### Crystals that contain cadmium and their elastic constant C33 and Poisson's ratio

This section treats 11 crystals that contain cadmium. The table gives their elastic constant C33 and Poisson's ratio, each computed with vdW-DF-cx in SIESTA.

| crystal | structure | C33 (GPa) | Poisson's ratio |
|---|---|---|---|
| Cd2HgSeS2 | P3m1 | 81.7 | 0.3905 |
| In2CdSe4 | I-4 | 50.0 | 0.3045 |
| CdSn2Se2S | P3m1 | 82.3 | 0.3109 |
| RbCdSb | P4/nmm | 35.1 | 0.2741 |
| CsCdSb | P4/nmm | 32.8 | 0.2777 |
| CdHgSeS | P3m1 | 86.9 | 0.4078 |
| In2CdSiAs4 | I-42m | 74.3 | 0.2980 |
| CdS | P6_3mc | 98.7 | 0.3911 |
| In2CdTe4 | I-4 | 34.6 | 0.2930 |
| AlCdSbSe | R3m | 94.6 | 0.3195 |
| Cd2I3Cl | R-3m | 21.1 | 0.2779 |

On the whole, the elastic constant C33 grows with the Poisson's ratio, although the trend admits exceptions. Cd2I3Cl and RbCdSb depart from the trend. With a Poisson's ratio of 0.2779, Cd2I3Cl exceeds RbCdSb (0.2741), yet the elastic constant C33 of Cd2I3Cl, 21.1 GPa, is lower than that of RbCdSb, 35.1 GPa.

For In2CdSiAs4 the Poisson's ratio is 0.2980, for In2CdTe4 it is 0.2930, almost the same. The elastic constant C33, in contrast, differs clearly: 74.3 GPa and 34.6 GPa. Averaged over the 4 crystals that contain sulfur, the Poisson's ratio is 0.3751. For the rest of the table it is 0.2921. Among these crystals, CdHgSeS has the highest Poisson's ratio, 0.4078, and RbCdSb the lowest, 0.2741.